We calculated mean nearest-neighbour distance and band gap for 12 films that contain nitrogen. The runs used LDA in GPAW. Results are in the table.

```
crystal         crystal structure                     film  mean nearest-neighbour distance (Å)  band gap (eV)
La2Y3N5(001)                    –  12 Å, La at the surface                               2.3563            0.0
InAlN2(110)                 I-42d                    4.9 Å                               1.8733            0.7
TaNbN2(010)                  Imm2                    5.7 Å                               2.0517            0.0
YN(001)                 rock salt                    7.2 Å                               2.3268            0.2
AlInSbN(11-20)                R3m                    5.8 Å                               2.0857            0.0
ZrN(10-10)              NiAs type                    5.5 Å                               2.1685            0.0
WN(11-20)                 WC type                    8.5 Å                               2.0997            0.0
AlN(10-10)               wurtzite                   10.7 Å                               1.8300            2.7
Y3Sc2N5(001)                    –  12 Å, Sc at the surface                               2.2244            0.0
TiN(001)                rock salt                    8.3 Å                               2.0165            0.0
ZrTiN2(110)                P4/mmm                    6.6 Å                               2.1174            0.0
Al4As3N(10-10)                  –   14 Å, N at the surface                               2.2361            1.0
```

There is no clear trend between the band gap and the mean nearest-neighbour distance here.